## Crystals of two elements: Drude plasma energy, product of resistivity and mean free path and bulk modulus

Calculated values (PBE, GPAW 26.7.0) of the Drude plasma energy, product of resistivity and mean free path and bulk modulus for 11 crystals of two elements follow.

| crystal | structure | Drude plasma energy (eV) | resistivity × mean free path (×10⁻¹⁶ Ω m²) | bulk modulus (GPa) |
|---|---|---|---|---|
| Ni3Si | Cu3Au type | 1.802 | 24.708 | 216 |
| YAs | rock salt | 2.286 | 65.153 | 77 |
| WSi2 | I4/mmm | 2.725 | 47.893 | 219 |
| KNa | CsCl type | 3.970 | 22.794 | 5 |
| TiAl | P4/mmm | 4.790 | 8.985 | 115 |
| TiCo | CsCl type | 4.913 | 8.315 | 171 |
| RuSi | CsCl type | 5.739 | 16.711 | 252 |
| ZnPd | P4/mmm | 7.037 | 11.418 | 141 |
| CuAu | P4/mmm | 8.059 | 8.622 | 140 |
| NbMo | CsCl type | 8.221 | 6.399 | 215 |
| Al3Ag | Cu3Au type | 10.230 | 6.741 | 83 |

Of all entries, RuSi has the highest bulk modulus, at 252 GPa, and KNa the lowest, at 5 GPa. Here bulk modulus and Drude plasma energy vary without a clear connection. Compare Ni3Si and NbMo: bulk modulus 216 GPa and 215 GPa, Drude plasma energy 1.802 eV and 8.221 eV. Similar in one, clearly apart in the other.